What follows are the calculated surface energy and band gap of 21 films with (11-20) faces. The method was PBE, and the program was Quantum ESPRESSO 7.5.

```
crystal             crystal structure    film  surface energy (J/m²)  band gap (eV)
BaSrO2(11-20)                    R-3m   7.6 Å                  0.771            1.7
SiC(11-20)                      P-6m2   9.3 Å                  1.746            0.7
GaInAs2(11-20)                    R3m   8.4 Å                  0.440            0.9
K2PdC2(11-20)                   P-3m1  10.4 Å                  0.324            1.2
Sc4GaIn(11-20)                  P-6m2   7.4 Å                  1.163            0.0
TiCu(11-20)                   WC type   4.1 Å                  1.540            0.0
Y2ScInN4(11-20)                  R-3m   8.5 Å                  2.038            0.5
Zn3CuAg(11-20)                   P3m1   8.5 Å                  0.805            0.0
Si6SnPb(11-20)                    R3m   4.1 Å                  0.639            0.0
Al2GaIn2Sb5(11-20)                R3m   4.5 Å                  0.339            1.2
TaWMo(11-20)                     P3m1  11.3 Å                  2.902            0.0
HfAl2PbO6(11-20)                P-3m1   5.2 Å                  0.568            2.0
RbKGeF6(11-20)                   P3m1  11.7 Å                  0.278            5.3
In2SbAs(11-20)                   P3m1   4.5 Å                  0.273            1.6
MoSi3C4(11-20)                   P3m1   4.7 Å                  2.246            0.0
Ga3In2As5(11-20)                  R3m   6.3 Å                  0.502            0.5
NbSiC2(11-20)                  P6_3mc   4.8 Å                  1.643            0.0
ZnSe(11-20)                  wurtzite   4.0 Å                  0.217            2.7
MgHg4S5(11-20)                    R3m   6.3 Å                  0.262            1.1
MgZnTe2(11-20)                   P3m1   8.9 Å                  0.224            2.2
Ti3Pt3SiGe2(11-20)               P3m1   4.2 Å                  1.788            0.0
```

The surface energy is highest for TaWMo(11-20) (2.902 J/m²) and lowest for ZnSe(11-20) (0.217 J/m²). Look down the table, and a pattern appears. A higher surface energy generally goes with a smaller band gap. SiC(11-20) and Si6SnPb(11-20) break the pattern. The surface energy of SiC(11-20), 1.746 J/m², is higher than the 0.639 J/m² of Si6SnPb(11-20). Even so, its band gap is larger: 0.7 eV against 0.0 eV.